We ran PBEsol calculations in FLEUR MaX-R8.1 for 12 crystals that contain zinc. The table shows the resulting Fermi velocity and density of states near the Fermi level. Note on the mass column: these values come from the formulas, not from the calculations.

```json
[
  {"crystal": "ZnCoO2 (P-6m2)", "mean Fermi velocity (×10⁵ m/s)": 1.507, "mean atomic mass (u)": 39.1, "DOS within 0.2 eV of the Fermi level (states/eV per atom)": 0.50},
  {"crystal": "ScVZn2 (P4/mmm)", "mean Fermi velocity (×10⁵ m/s)": 2.023, "mean atomic mass (u)": 56.7, "DOS within 0.2 eV of the Fermi level (states/eV per atom)": 0.87},
  {"crystal": "ZnFeNi2 (Pmmm)", "mean Fermi velocity (×10⁵ m/s)": 3.747, "mean atomic mass (u)": 59.7, "DOS within 0.2 eV of the Fermi level (states/eV per atom)": 0.67},
  {"crystal": "MnZnSe2 (P-3m1)", "mean Fermi velocity (×10⁵ m/s)": 3.219, "mean atomic mass (u)": 69.6, "DOS within 0.2 eV of the Fermi level (states/eV per atom)": 0.31},
  {"crystal": "ZnGeSe2 (R-3m)", "mean Fermi velocity (×10⁵ m/s)": 5.866, "mean atomic mass (u)": 74.0, "DOS within 0.2 eV of the Fermi level (states/eV per atom)": 0.17},
  {"crystal": "MgZnAgSn (F-43m)", "mean Fermi velocity (×10⁵ m/s)": 10.401, "mean atomic mass (u)": 79.1, "DOS within 0.2 eV of the Fermi level (states/eV per atom)": 0.46},
  {"crystal": "MgZnAgSb (F-43m)", "mean Fermi velocity (×10⁵ m/s)": 9.161, "mean atomic mass (u)": 79.8, "DOS within 0.2 eV of the Fermi level (states/eV per atom)": 0.34},
  {"crystal": "LaMnZn2 (P4/mmm)", "mean Fermi velocity (×10⁵ m/s)": 3.736, "mean atomic mass (u)": 81.2, "DOS within 0.2 eV of the Fermi level (states/eV per atom)": 0.77},
  {"crystal": "ZnNiTe2 (P-3m1)", "mean Fermi velocity (×10⁵ m/s)": 6.130, "mean atomic mass (u)": 94.8, "DOS within 0.2 eV of the Fermi level (states/eV per atom)": 0.58},
  {"crystal": "Zn3Au (Fm-3m)", "mean Fermi velocity (×10⁵ m/s)": 14.252, "mean atomic mass (u)": 98.3, "DOS within 0.2 eV of the Fermi level (states/eV per atom)": 0.20},
  {"crystal": "ZnGeTe2 (R-3m)", "mean Fermi velocity (×10⁵ m/s)": 7.781, "mean atomic mass (u)": 98.3, "DOS within 0.2 eV of the Fermi level (states/eV per atom)": 0.31},
  {"crystal": "MgZnAgPb (F-43m)", "mean Fermi velocity (×10⁵ m/s)": 10.570, "mean atomic mass (u)": 101.2, "DOS within 0.2 eV of the Fermi level (states/eV per atom)": 0.47}
]
```

Zn3Au has the highest Fermi velocity here (14.252 ×10⁵ m/s). ZnCoO2 has the lowest (1.507 ×10⁵ m/s). A higher Fermi velocity mostly goes with a higher mean atomic mass here. MgZnAgSn breaks the pattern when set beside ZnNiTe2. Its Fermi velocity is higher (10.401 ×10⁵ m/s against 6.130 ×10⁵ m/s). Its mean atomic mass, however, is lower (79.1 u against 94.8 u).